Table: distance to the site's neighbours, substitution energy and change in volume per atom of point defects in crystals that contain tin

Here you find 11 point defects in crystals that contain tin, each with its distance to the site's neighbours, substitution energy and change in volume per atom. These numbers come from PET-MAD-S 1.6 calculations run in UPET.

\begin{tabular}{lrrrrr}
\hline
crystal & crystal structure & defect & mean distance to neighbours (Å) & substitution energy (eV) & change in volume (\%) \\
\hline
Ge2SnTe2Se & Cm & In-doped, cell of 24 atoms & 3.188 & -0.76 & 2.405 \\
Hf2SnC & P6\_3/mmc & Ga-doped, cell of 32 atoms & 3.170 & -0.07 & -0.929 \\
HfTiNi2Sn2 & Pmn2\_1 & In-doped, cell of 24 atoms & 2.833 & 0.71 & 0.060 \\
Ge3Sn & R3m & In-doped, cell of 28 atoms & 2.681 & 0.56 & 1.457 \\
Ni3Sn & P6\_3/mmc & Cd-doped, cell of 24 atoms & 2.645 & 1.11 & -0.003 \\
ZnSnAsP & Pmm2 & Cd-doped, cell of 32 atoms & 2.579 & 0.43 & 1.434 \\
SiGe3Sn2 & P3m1 & P-doped, cell of 24 atoms & 2.541 & -0.07 & -0.617 \\
Si3Ge5Sn2 & I-4m2 & Al-doped, cell of 30 atoms & 2.483 & -0.08 & 0.679 \\
Si5Ge6Sn & P31m & P-doped, cell of 36 atoms & 2.436 & 0.13 & -0.590 \\
Si14GeSn & P-42m & Ga-doped, cell of 32 atoms & 2.404 & 0.15 & 0.537 \\
Ni3Sn2S2 & R-3m & Se-doped, cell of 28 atoms & 2.287 & 0.50 & 0.905 \\
\hline
\end{tabular}

The highest substitution energy in the table belongs to Cd-doped Ni3Sn, with 1.11 eV, and the lowest to In-doped Ge2SnTe2Se, with -0.76 eV. Knowing the substitution energy of a crystal here does not tell you much about its distance to the site's neighbours. The mean substitution energy is 0.77 eV for the 3 crystals that contain nickel and 0.04 eV for all others.

These are neutral defects. Their energies are calculated for atoms exchanged with the pure elements.